## Calculated volume per atom and density of crystals that contain lead

We calculated the volume per atom and density of 10 crystals that contain lead with PBE. The runs were done in VASP 6.6.1. The table shows the results. The mean atomic mass comes from the formula, not from the calculations.

\begin{tabular}{lrrrr}
\hline
crystal & structure & volume per atom (Å³) & mean atomic mass (u) & density (g/cm³) \\
\hline
TaPb & P4/mmm & 21.25 & 194.07 & 15.17 \\
PbB & rock salt & 18.14 & 109.00 & 9.98 \\
CsMoPb4 & P6/mmm & 32.08 & 176.28 & 9.12 \\
PbO2 & Pnnm & 14.84 & 79.73 & 8.93 \\
PbTe & P-6m2 & 35.72 & 167.40 & 7.78 \\
MgPb2H6N & Fm-3m & 10.19 & 45.88 & 7.48 \\
CaPb2F6 & Immm & 16.63 & 63.16 & 6.31 \\
Zn3PbO & Pm-3m & 17.27 & 83.87 & 8.06 \\
Au2Pb & cubic Laves & 22.21 & 200.38 & 14.98 \\
Ta3PbO & Pm-3m & 16.48 & 153.21 & 15.44 \\
\hline
\end{tabular}

The mean atomic mass and the volume per atom tend to rise together. A higher mean atomic mass mostly goes with a larger volume per atom. TaPb is an exception. Its mean atomic mass is higher than that of PbTe (194.07 u against 167.40 u). But its volume per atom is smaller: 21.25 Å³ against 35.72 Å³. The largest value of the volume per atom is 35.72 Å³, for PbTe. The smallest is 10.19 Å³, for MgPb2H6N.